Crystals of three elements: bulk modulus and mean nearest-neighbour distance

Below you'll find 7 crystals of three elements with their bulk modulus and mean nearest-neighbour distance. These are calculated values. The method was PBEsol, run in VASP 6.6.1.

| crystal | structure | bulk modulus (GPa) | mean nearest-neighbour distance (Å) |
|---|---|---|---|
| TiAlN2 | P3m1 | 202 | 1.922 |
| Si3SnO8 | Cmmm | 261 | 1.809 |
| NiPt5Si3 | Amm2 | 232 | 2.390 |
| LaPbBi2 | P4/mmm | 56 | 3.435 |
| Li2BrCl | P4/mmm | 32 | 2.621 |
| TaNb3C4 | Pm-3m | 328 | 2.223 |
| LiYS2 | I-42d | 34 | 2.499 |

The highest bulk modulus belongs to TaNb3C4, with 328 GPa. The lowest belongs to Li2BrCl, with 32 GPa. Crystals with a higher bulk modulus mostly have a smaller mean nearest-neighbour distance. It is a tendency, not a strict rule. NiPt5Si3 is one case that doesn't fit. Its bulk modulus of 232 GPa is higher than the 202 GPa of TiAlN2. Its mean nearest-neighbour distance of 2.390 Å is larger than the 1.922 Å of TiAlN2.